Computed volume per atom, density and formation energy for crystals that contain aluminium

The table collects the calculated volume per atom, density and formation energy of 11 crystals that contain aluminium, obtained with SevenNet-0 as implemented in SevenNet. The mean atomic mass is not a result of the calculations but follows directly from the chemical formula. It should be kept in mind that such calculations do not establish whether each of these crystals can be synthesized. Some are known only as computed structures.

```
crystal       structure  mean atomic mass (u)  volume per atom (Å³)  density (g/cm³)  formation energy (eV/atom)
Sc2Al2SiC2          R3m                 28.00                  16.1             2.89                      −0.052
Sc3Al5N8             Pm                 23.86                  12.0             3.29                      −1.472
AlGaIn2P4            Cm                 56.28                  23.6             3.96                      −0.350
BaAlBO3F2         P-62c                 32.64                  12.7             4.27                      −3.207
MnAl4Ag          I4/mmm                 45.12                  17.0             4.40                      −0.062
Al3Cu2            P-3m1                 41.61                  14.9             4.64                      −0.182
Al4GaB3Sb8           Cm                 74.01                  24.8             4.96                       0.174
AlInO3              R-3                 37.96                  10.9             5.79                      −2.267
LaYAl2O6           Imm2                 37.78                  10.8             5.80                      −3.323
AlFe2Si         Heusler                 41.69                  11.0             6.28                      −0.523
Zr2Hf2TiAlN6         C2                 58.19                  11.2             8.60                      −1.579
```

The highest formation energy in the table is found for Al4GaB3Sb8 (0.174 eV/atom), and the lowest formation energy for LaYAl2O6 (−3.323 eV/atom). Crystals with a higher formation energy tend to have a larger volume per atom as well. The tendency does not hold for AlFe2Si and BaAlBO3F2. With a formation energy of −0.523 eV/atom, AlFe2Si exceeds BaAlBO3F2 (−3.207 eV/atom), but its volume per atom, 11.0 Å³, is smaller than that of BaAlBO3F2, 12.7 Å³. In the comparison of Sc2Al2SiC2 with AlGaIn2P4, a similar deviation is observed. The higher formation energy is found for Sc2Al2SiC2, with −0.052 eV/atom against −0.350 eV/atom, while the volume per atom of Sc2Al2SiC2, 16.1 Å³, is smaller than the 23.6 Å³ calculated for AlGaIn2P4. When the table is divided into the 3 crystals that contain oxygen and the others, mean formation energies of −2.932 eV/atom and −0.506 eV/atom are found, respectively.